The table below gives the maximum atomic spin moment and maximum gap near the Fermi level of 12 point defects in crystals that contain sodium, calculated with HSE06 in VASP 6.6.1. Structural relaxation was carried out separately, with PBE, before the present calculations were run.

```
crystal     crystal structure                                                                  defect  max. spin moment of an atom (μB)  max. gap near the Fermi level (eV)
Na3ICl2                 P-3m1                                            Cl vacancy, cell of 23 atoms                               0.0                                 2.2
K2NaInP2                 C2/c                                              Mg-doped, cell of 24 atoms                               0.1                                 1.6
K2NaCl3                 P-3m1  Na vacancy, −1.2% biaxial strain in the (0001) plane, cell of 23 atoms                               0.1                                 6.1
Na2LiGaAs2               Cmce                                              Si-doped, cell of 24 atoms                               0.2                                 0.7
Na3BrO                  Pm-3m                                               S-doped, cell of 40 atoms                               0.2                                 2.8
Na6CdCl8                Fm-3m                                       Na interstitial, cell of 31 atoms                               0.4                                 3.6
NaLiS2                   P3m1                        S-on-Li antisite (site 2 of 4), cell of 48 atoms                               0.4                                 0.9
RbNaHI                   P4mm                                                                  25% Te                               0.5                                 3.4
NaCuO2                   C2/m                                                                 16.7% F                               0.5                                 1.1
Na4BrCl3                 Immm                      16.7% Se, −0.75% biaxial strain in the (100) plane                               0.5                                 3.0
Na2TaNbO6                  R3                                               N-doped, cell of 30 atoms                               0.6                                 1.7
NaMnO2                   P2/c                                        O interstitial, cell of 33 atoms                               3.7                                 3.6
```

The maximum gap near the Fermi level ranges from 0.7 eV for Si-doped Na2LiGaAs2 up to 6.1 eV for the Na vacancy in K2NaCl3. No clear relationship between the maximum atomic spin moment and the maximum gap near the Fermi level emerges from this table. Averaged over the 4 crystals that contain chlorine, the maximum gap near the Fermi level is 3.7 eV. For the remaining crystals the average is 2.0 eV.